Results for chlorine-doped crystals: maximum gap near the Fermi level, distance to the site's neighbours and change in volume per atom

Below are the maximum gap near the Fermi level, distance to the site's neighbours and change in volume per atom of 18 chlorine-doped crystals. They were calculated, not measured. The method was r2SCAN, and the program was the unnamed code.

```
crystal	crystal structure	defect	max. gap near the Fermi level (eV)	mean distance to neighbours (Å)	change in volume (%)
CaF2	fluorite	Cl-doped, cell of 48 atoms	7.1	2.6030	2.9
SrTiO3	P4/mmm	Cl-doped, +1.5% biaxial strain in the (001) plane, cell of 30 atoms	2.3	2.3698	4.4
ZrO2	rutile	Cl-doped, cell of 24 atoms	3.9	2.5444	3.9
SiC	zinc blende	Cl-doped, cell of 54 atoms	1.4	2.3443	2.0
KYS2	R-3m	Cl-doped, cell of 52 atoms	2.8	2.9348	-0.3
MgCu2SiSe4	Pmn2_1	Cl-doped, cell of 32 atoms	0.7	2.5863	1.1
La2O3	P-3m1	Cl-doped, cell of 30 atoms	4.0	2.7512	3.7
GaAs	wurtzite	Cl-doped, cell of 48 atoms	0.8	2.7072	1.5
MgHgTe2	I-42d	Cl-doped, cell of 40 atoms	1.2	3.0899	0.9
ZnInAsTe	R3m	Cl-doped, cell of 28 atoms	0.6	2.7667	0.5
Mg2Cd3Se4S	Imm2	Cl-doped, cell of 30 atoms	1.6	2.7691	1.5
MgZnSe2	P3m1	Cl-doped, cell of 36 atoms	2.1	2.6969	1.5
Sc2O3	C2/m	Cl-doped, cell of 30 atoms	4.0	2.5205	2.7
Li3AsO4	Pmn2_1	Cl-doped, cell of 32 atoms	2.7	2.3213	5.9
KHF2	I4/mcm	Cl-doped, cell of 32 atoms	6.5	1.6653	5.4
GaN	zinc blende	Cl-doped, cell of 32 atoms	1.6	2.4650	5.6
Zn3CdTe2SeS	Cm	Cl-doped, cell of 32 atoms	1.3	2.7748	2.4
SnO2	P4_2/mnm	Cl-doped, cell of 48 atoms	1.4	2.4328	3.2
```

- No crystal in the table exceeds the distance to the site's neighbours of Cl-doped MgHgTe2, which is 3.0899 Å. None falls below that of Cl-doped KHF2, which is 1.6653 Å.
- Crystals with a larger change in volume per atom mostly have a smaller distance to the site's neighbours.
- Cl-doped ZrO2 and Cl-doped SiC go against this tendency. Cl-doped ZrO2 has the larger change in volume per atom, 3.9 % against 2.0 %. Yet its distance to the site's neighbours is larger, 2.5444 Å against 2.3443 Å.
- A further exception involves Cl-doped Zn3CdTe2SeS and Cl-doped MgCu2SiSe4. The change in volume per atom is 2.4 % for Cl-doped Zn3CdTe2SeS and 1.1 % for Cl-doped MgCu2SiSe4. So Cl-doped Zn3CdTe2SeS has the larger change in volume per atom. Its distance to the site's neighbours of 2.7748 Å is nevertheless larger than the 2.5863 Å of Cl-doped MgCu2SiSe4.